Below are 9 crystals of three elements with their effective electron mass, elastic constant C12 and Debye temperature. All values were calculated with r2SCAN in VASP.

| crystal | electron mass (mₑ) | C12 (GPa) | elastic Debye temperature (K) |
|---|---|---|---|
| SrZrO3 (cubic perovskite) | 0.5 | 78 | 587.51 |
| Cs2PdF6 (Fm-3m) | 3.3 | 14 | 162.64 |
| AlCuSe2 (I-42d) | 0.2 | 57 | 306.93 |
| InAgSe2 (I-42d) | 0.1 | 46 | 171.92 |
| GeSnO4 (P-42_1m) | 0.2 | 177 | 639.57 |
| AlGa2N3 (P3m1) | 0.2 | 120 | 707.70 |
| CaSnO3 (cubic perovskite) | 0.2 | 88 | 600.33 |
| ScPdSb (half-Heusler) | 0.8 | 83 | 321.36 |
| NbFeSb (half-Heusler) | 0.3 | 99 | 411.34 |

If you compare two crystals, the one with the higher Debye temperature usually has the higher elastic constant C12 as well. SrZrO3 has a higher Debye temperature than ScPdSb (587.51 K against 321.36 K), but its elastic constant C12, 78 GPa, is lower than that of ScPdSb, 83 GPa. The Debye temperature is highest for AlGa2N3, at 707.70 K, and lowest for Cs2PdF6, at 162.64 K. Averaged over the 3 crystals that contain oxygen, the Debye temperature is 609.14 K. For the others it is 346.98 K.